## Comparing films that contain sodium by surface energy and band gap

The table below lists the surface energy and band gap of 9 films that contain sodium, all calculated with r2SCAN in VASP 6.6.1.

```
crystal         crystal structure    film  surface energy (J/m²)  band gap (eV)
NaYS2(11-20)                 R-3m   9.8 Å                   0.98            2.2
Th3Na(111)             Cu3Au type  11.4 Å                   0.83            0.0
NaYbS2(11-20)                R-3m   3.9 Å                   0.76            3.6
NaSnP(11-20)               P6_3mc   3.9 Å                   0.53            1.0
NaCu4S4(11-20)              P-3m1   5.6 Å                   0.50            0.0
NaCdSb(010)                  Pnma   7.1 Å                   0.44            0.7
Na6ZnGe2(010)                C2/m   5.2 Å                   0.35            0.0
NaNO2(100)                   Imm2   8.9 Å                   0.26            2.6
NaSb(001)                  P2_1/c  16.4 Å                   0.23            1.0
```

Comparing surface energy and band gap in this table, no clear relation between the two appears.